# Computed minimum direct gap and mean nearest-neighbour distance for a set of crystals that contain calcium

For 11 crystals that contain calcium, the minimum direct gap and mean nearest-neighbour distance were computed with LDA using SIESTA 5.4.2, and the results are collected in the following table. The mean atomic mass in the table is not a calculated result but follows from the chemical formula.

\begin{tabular}{lrrr}
\hline
crystal & minimum direct gap (eV) & mean nearest-neighbour distance (Å) & mean atomic mass (u) \\
\hline
CaMg2PN (P4/mmm) & 0.28 & 2.2980 & 26.7 \\
CaZn3O4 (Amm2) & 1.38 & 1.9548 & 37.5 \\
CaMoPb2O6 (Fm-3m) & 1.66 & 2.1283 & 64.6 \\
CaSnO3 (Amm2) & 1.90 & 2.0640 & 41.4 \\
BaCa2Ti3O9 (Cmmm) & 2.02 & 2.0664 & 33.7 \\
CaTi2PbO6 (P4/mmm) & 2.07 & 2.0697 & 43.9 \\
CaHgO2 (R-3m) & 2.85 & 2.0428 & 68.2 \\
CaZr2PbO6 (P4/mmm) & 2.87 & 2.2001 & 52.6 \\
BaCaZr2O6 (Pmm2) & 3.47 & 2.1432 & 45.6 \\
CaCN2 (P6\_3/mmc) & 3.48 & 1.5371 & 20.0 \\
BaCaHf2O6 (P4/mmm) & 3.78 & 2.1909 & 63.0 \\
\hline
\end{tabular}

Within this set, the mean nearest-neighbour distance cannot be inferred from the mean atomic mass in any clear way. The mean nearest-neighbour distances range from 1.5371 Å for CaCN2 to 2.2980 Å for CaMg2PN.